Calculations with LDA in GPAW 26.7.0 give the band gap and effective electron mass shown here. The set holds 18 crystals that contain indium. Before these calculations, the crystal structures had been relaxed with another method, PBEsol. Mean atomic mass needs no calculation. The formula alone gives it.

\begin{tabular}{lrrr}
\hline
crystal & band gap (eV) & electron mass (mₑ) & mean atomic mass (u) \\
\hline
AlGaInAs3 (Cm) & 0.40 & 0.03 & 72.7 \\
Ga5InAs3P3 (Cm) & 0.58 & 0.07 & 65.1 \\
Ga3InP4 (Cm) & 1.07 & 0.10 & 56.0 \\
Ga5In3N8 (Pm) & 0.86 & 0.11 & 50.3 \\
GaInO3 (R-3) & 1.66 & 0.18 & 46.5 \\
ScInN2 (P3m1) & 1.20 & 0.20 & 46.9 \\
ScAlGa3InN6 (Cm) & 1.76 & 0.21 & 40.0 \\
AlGaIn2O6 (Cm) & 1.41 & 0.22 & 42.2 \\
AlGaIn2O6 (P-6m2) & 1.77 & 0.23 & 42.2 \\
ScZn2GaIn2O8 (Pm) & 1.59 & 0.24 & 43.1 \\
AlGa2InO6 (R3) & 2.65 & 0.25 & 37.7 \\
In3BP4 (P-43m) & 0.49 & 0.28 & 59.9 \\
AlInO3 (R3c) & 2.39 & 0.29 & 38.0 \\
LiInO2 (R-3m) & 2.31 & 0.33 & 38.4 \\
Al2InAsP2 (P3m1) & 1.31 & 0.34 & 50.9 \\
ScInO3 (R3c) & 2.80 & 0.40 & 41.6 \\
YAl2InO6 (P-3m1) & 2.63 & 0.41 & 35.4 \\
NbInSiGeO8 (I-4m2) & 2.89 & 1.35 & 36.4 \\
\hline
\end{tabular}

Effective electron mass spans from 0.03 mₑ for AlGaInAs3 to 1.35 mₑ for NbInSiGeO8. So NbInSiGeO8 has the largest effective electron mass and AlGaInAs3 the smallest effective electron mass. Crystals with a larger band gap mostly have a larger effective electron mass as well. The trend is not strict. Not every crystal fits. GaInO3 has a larger band gap than In3BP4 (1.66 eV against 0.49 eV), but a smaller effective electron mass (0.18 mₑ against 0.28 mₑ). Split the table in two. The 10 crystals that contain gallium average 0.16 mₑ in effective electron mass, the others 0.45 mₑ.